I ran PET-OMat-S+D3(BJ) calculations in UPET on 9 crystals of three elements to get their formation energy, mean nearest-neighbour distance and density. The table gives the results. The mean atomic mass is determined by the formula and is not a computed result.

```
crystal      structure  formation energy (eV/atom)  mean nearest-neighbour distance (Å)  mean atomic mass (u)  density (g/cm³)
BaBeSe2           P3m1                     -0.8468                                2.452                  76.1              4.4
ZnCd2Cl6          C2/m                     -1.3353                                2.552                  55.9              3.9
In2AsP             R3m                     -0.1690                                2.577                  83.9              5.1
Sn2SeS3         Pmc2_1                     -0.4998                                2.605                  68.8              4.9
ZrPtSi    half-Heusler                     -1.0190                                2.627                 104.8              9.4
Cd3PbSe4            Cm                     -0.4801                                2.676                 107.5              6.2
Sn4Se7S             Cm                     -0.3981                                2.692                  88.3              5.8
Ca3PCl3          Pm-3m                     -2.2335                                2.818                  36.8              2.4
Bi4TeSe5          C2/m                     -0.3442                                2.921                 135.8              7.7
```

Where the mean atomic mass is higher, the density tends to be higher too, with some exceptions. Compare BaBeSe2 with Sn2SeS3: the first has the higher mean atomic mass (76.1 u against 68.8 u) and still the lower density (4.4 g/cm³ against 4.9 g/cm³). BaBeSe2 has the heavier atoms of the two and is still less dense than Sn2SeS3. The reason is that its atoms take up more room: 28.4 Å³ per atom against 23.5 Å³. The density ranges from 2.4 g/cm³ for Ca3PCl3 to 9.4 g/cm³ for ZrPtSi.